**Elastic constant C12, elastic constant C13 and Young's modulus of crystals that contain gallium**

The table summarizes the elastic constant C12, elastic constant C13 and Young's modulus computed for 6 crystals that contain gallium, using the MACE-MPA-0 method as implemented in MACE 0.3.16.

```
crystal              C12 (GPa)  C13 (GPa)  Young's modulus (GPa)
GaAgHg2Te4 (I-42m)        29.7      29.87                     35
Mn2Al2GaGe (P4mm)         49.1      66.93                    118
GaAlP2 (P3m1)             64.5      44.57                    112
TaGaGeC (P3m1)            83.5      61.37                     59
GaNi3Hg2 (P4/mmm)        107.1     104.43                    100
Ga2Fe3Co3Rh2 (P4mm)      150.0     157.51                    229
```

With 229 GPa, the Young's modulus of Ga2Fe3Co3Rh2 is the highest in the set. The lowest Young's modulus, 35 GPa, is calculated for GaAgHg2Te4. A higher elastic constant C13 is generally accompanied by a higher Young's modulus, although the trend is not strict. This tendency is not followed by TaGaGeC and GaAlP2. Although the elastic constant C13 of TaGaGeC is higher (61.37 GPa against 44.57 GPa), its Young's modulus of 59 GPa is lower than the 112 GPa of GaAlP2.